For 16 crystals that contain oxygen, the band gaps were calculated with PW91 using FLEUR, and the results are collected below. Each crystal structure had first been relaxed with PBEsol, and these calculations build on that. The column for the mean atomic mass is taken from the formula rather than from the calculations.

```
crystal,structure,mean atomic mass (u),band gap (eV)
La2TiFeO6,P4/mmm,47.8,0.000
TaO2,rutile,71.0,0.000
Ca3PbO,Pm-3m,68.7,0.000
Hf2CO,P-3m1,96.2,0.000
Fe2SeO,R-3m,51.7,0.000
LiNbO3,cubic perovskite,29.6,1.745
BaPbO2,Pma2,94.1,1.814
HfSnO4,P-4m2,60.2,1.953
Li2TaNbO6,Fm-3m,38.4,2.051
HfTiO4,P2_1/m,48.4,2.847
LaTa3Pb3O12,R3m,78.7,3.041
CaHf2PbO6,P4/mmm,70.0,3.097
ZrHf2O6,I4/mmm,60.5,3.547
La2O3,P-3m1,65.2,3.868
ZrHfO4,I4_1/a,55.6,4.308
HfO2,Pca2_1,70.2,4.427
```

In this table, the band gap and the mean atomic mass show no clear relation. The 7 crystals that contain hafnium have a mean band gap of 2.883 eV, the others one of 1.391 eV.